Crystals of three elements and their calculated longitudinal speed of sound, Poisson's ratio and density

The table lists the longitudinal speed of sound, Poisson's ratio and density of 7 crystals of three elements. All values were calculated with AM05 in SIESTA 5.4.2.

```json
[
  {"crystal": "AlB3P4 (P-43m)", "longitudinal speed of sound (km/s)": 9.947, "Poisson's ratio": 0.198, "density (g/cm³)": 2.7},
  {"crystal": "GaBP2 (P-4m2)", "longitudinal speed of sound (km/s)": 7.776, "Poisson's ratio": 0.206, "density (g/cm³)": 3.8},
  {"crystal": "BaSnO3 (cubic perovskite)", "longitudinal speed of sound (km/s)": 6.071, "Poisson's ratio": 0.208, "density (g/cm³)": 7.0},
  {"crystal": "MgSnN2 (R3m)", "longitudinal speed of sound (km/s)": 6.086, "Poisson's ratio": 0.303, "density (g/cm³)": 4.9},
  {"crystal": "GaCu6Sb (Pmm2)", "longitudinal speed of sound (km/s)": 4.737, "Poisson's ratio": 0.335, "density (g/cm³)": 9.0},
  {"crystal": "MgCd2Te3 (P6_3mc)", "longitudinal speed of sound (km/s)": 3.212, "Poisson's ratio": 0.347, "density (g/cm³)": 5.0},
  {"crystal": "YGaN2 (P-4m2)", "longitudinal speed of sound (km/s)": 5.726, "Poisson's ratio": 0.386, "density (g/cm³)": 5.3}
]
```

No crystal in the table has a density above that of GaCu6Sb, which is 9.0 g/cm³. None has a density below that of AlB3P4, which is 2.7 g/cm³. Crystals with a higher density mostly have a lower longitudinal speed of sound. Compare BaSnO3 with MgCd2Te3. The density is higher for BaSnO3 (7.0 g/cm³ against 5.0 g/cm³). The longitudinal speed of sound is higher for BaSnO3 (6.071 km/s against 3.212 km/s). This runs against the tendency.